Computed density of states near the Fermi level, elastic constant C12 and formation energy of selected crystals that contain magnesium

For 8 crystals that contain magnesium, the density of states near the Fermi level, elastic constant C12 and formation energy were calculated with r2SCAN using GPAW, and the results are given below.

<table>
<tr><th>crystal</th><th>DOS within 0.2 eV of the Fermi level (states/eV per atom)</th><th>C12 (GPa)</th><th>formation energy (eV/atom)</th></tr>
<tr><td>Mg3Sn (Cu3Au type)</td><td>0.4</td><td>26.9</td><td>-0.14</td></tr>
<tr><td>Mg3P (Cu3Au type)</td><td>0.4</td><td>45.2</td><td>-0.14</td></tr>
<tr><td>MgAg (CsCl type)</td><td>0.3</td><td>62.8</td><td>-0.22</td></tr>
<tr><td>MgAu (CsCl type)</td><td>0.3</td><td>81.5</td><td>-0.62</td></tr>
<tr><td>LiMgPtSn (F-43m)</td><td>0.3</td><td>82.2</td><td>-0.70</td></tr>
<tr><td>Mg3Bi (Cu3Au type)</td><td>0.4</td><td>38.0</td><td>-0.11</td></tr>
<tr><td>MgCuSn (half-Heusler)</td><td>0.3</td><td>46.9</td><td>-0.19</td></tr>
<tr><td>Mg3Sb (Cu3Au type)</td><td>0.4</td><td>33.8</td><td>-0.19</td></tr>
</table>

Crystals with a higher elastic constant C12 mostly have a lower density of states near the Fermi level. LiMgPtSn has the highest elastic constant C12 in the table, 82.2 GPa, and Mg3Sn has the lowest, 26.9 GPa.